### Table of formation energy, electronic permittivity, minimum optical phonon frequency and minimum direct gap for crystals that contain indium

We look at 13 crystals that contain indium. The table gives their formation energy, electronic permittivity, minimum optical phonon frequency and minimum direct gap. The values were calculated in VASP with PBEsol.

```
crystal    structure  formation energy (eV/atom)  electronic relative permittivity  min. optical phonon at Γ (cm⁻¹)  minimum direct gap (eV)
Y2GaInN4        P2/m                     −0.8871                             9.039                            −44.0                     1.75
MgIn2O4       spinel                     −1.9739                             3.995                             82.7                     1.90
Y3Al2InN6       P31m                     −1.1880                             6.688                            116.2                     1.32
LiInO2      P4_12_12                     −1.7224                             3.901                             44.8                     1.72
ScAl2InN4       P2/m                     −1.0715                             7.635                            151.9                     1.88
Y2InCu3O6       C2/m                     −2.0053                             5.187                             26.8                     1.89
InF3            R-3c                     −2.5043                             2.344                            109.9                     4.19
LiInSe2       Pna2_1                     −0.8388                             5.964                             40.3                     1.65
VInO4           P2/c                     −2.0809                             6.928                             89.5                     1.64
Al3In2P5        Imm2                     −0.4204                             9.285                             64.0                     1.53
LiInTe2        I-42d                     −0.5775                             7.346                             38.3                     1.46
YAl2InO6         R32                     −2.8739                             4.478                            −99.0                     2.28
CsInSe2       I4/mcm                     −0.8985                             5.608                             47.0                     1.70
```

As a rule, the minimum direct gap is smaller in the crystals whose formation energy is higher. The rule is not strict. Compare ScAl2InN4 and VInO4. The formation energy is higher for ScAl2InN4, −1.0715 eV/atom against −2.0809 eV/atom. Still, the minimum direct gap of ScAl2InN4 is larger, 1.88 eV against 1.64 eV. Negative entries in the phonon table are not negative frequencies. They stand for imaginary frequencies. An imaginary frequency shows that the structure is not stable in this form.